# Band gaps of crystals that contain indium

For 11 crystals that contain indium, the band gaps given below were obtained from r2SCAN+D3(BJ) calculations carried out in VASP. The crystal structures used here had previously been relaxed with PBEsol. The mean atomic mass listed in the table is obtained from the formula and does not depend on the calculations.

| crystal | structure | band gap (eV) | mean atomic mass (u) |
|---|---|---|---|
| AlGaInP3 | Imm2 | 1.824 | 51 |
| GaIn3 | I4/mmm | 0.000 | 104 |
| Rb2InAgCl6 | Fm-3m | 1.421 | 61 |
| In3AsP2 | P3m1 | 0.681 | 80 |
| In5As3P2 | R3m | 0.412 | 86 |
| InAlSb2 | R3m | 0.953 | 96 |
| Al2InAsP2 | Imm2 | 1.535 | 51 |
| Al3In2As4P | Imm2 | 1.594 | 64 |
| AlIn2Sb2P | I-4m2 | 0.681 | 89 |
| InBN2 | P-4m2 | 1.124 | 38 |
| InAu3S2 | Pmma | 0.000 | 128 |

For the crystals that contain aluminium, 5 in number, the band gap averages 1.317 eV. The others average 0.606 eV. Mean atomic mass and band gap are negatively correlated in this set: crystals whose mean atomic mass is higher mostly have a smaller band gap. Al3In2As4P and InBN2 run counter to this tendency. With 64 u, Al3In2As4P has a higher mean atomic mass than InBN2 with 38 u, but a larger band gap: 1.594 eV compared with 1.124 eV.